## Computed shear modulus and elastic constant C12 for a set of crystals of 5 elements

For 10 crystals of 5 elements I computed the shear modulus and elastic constant C12 with MACE-MPA-0 in MACE 0.3.16. The table gives the results.

```
crystal                 shear modulus (GPa)  C12 (GPa)
Al4Ga4AsP3N4 (R3m)                       40       62.4
KLaTiRuO6 (P4/mmm)                       73      117.7
LaYCu2Te2O2 (P4mm)                       27       45.6
ZnCdGePbO6 (R3)                          39      135.2
GaCuSiSnO6 (R3)                          65      171.6
MnCo2Ni2Pt2Ru (P4/mmm)                  101      170.2
Zn4Hg4TeSe3S4 (P3m1)                     18       37.9
YSc3Ga3In2As9 (P31m)                     26       50.7
YAlGaBiO6 (R3)                           71      134.4
ScAlGaInS6 (R3)                          28       72.1
```

The elastic constant C12 ranges from 37.9 GPa for Zn4Hg4TeSe3S4 to 171.6 GPa for GaCuSiSnO6. In general, where the shear modulus is higher, the elastic constant C12 tends to be higher too. This does not hold for KLaTiRuO6 and ZnCdGePbO6. With 73 GPa against 39 GPa, KLaTiRuO6 has the higher shear modulus, yet its elastic constant C12 is lower: 117.7 GPa against 135.2 GPa.